What follows is a table of 13 crystals of space group Pnma that contain oxygen, each given with its maximum atomic spin moment and volume per atom. None of these figures was measured: they come from calculations with PBE+U, carried out in VASP.

\begin{tabular}{lrr}
\hline
crystal & max. spin moment of an atom (μB) & volume per atom (Å³) \\
\hline
GdTlO2 & 6.84 & 18.3 \\
RbNiSnO4 & 2.04 & 16.5 \\
MgVTlO4 & 0.00 & 14.7 \\
FePbBO4 & 4.31 & 13.2 \\
CrPbBO4 & 2.94 & 12.9 \\
NaCoCuO2 & 2.24 & 12.7 \\
NaFeCuO2 & 3.72 & 12.6 \\
MnFeAgO4 & 4.16 & 11.8 \\
GdCrO3 & 6.84 & 11.7 \\
GdNiO3 & 6.85 & 11.3 \\
LiNiAsO4 & 1.80 & 11.0 \\
Li3FeO3 & 4.13 & 10.2 \\
CaCo2O4 & 0.00 & 9.6 \\
\hline
\end{tabular}

GdTlO2 and GdNiO3 have nearly the same maximum atomic spin moment, 6.84 μB and 6.85 μB, but clearly different volumes per atom: 18.3 Å³ and 11.3 Å³. Knowing the maximum atomic spin moment of one of these crystals says little about its volume per atom.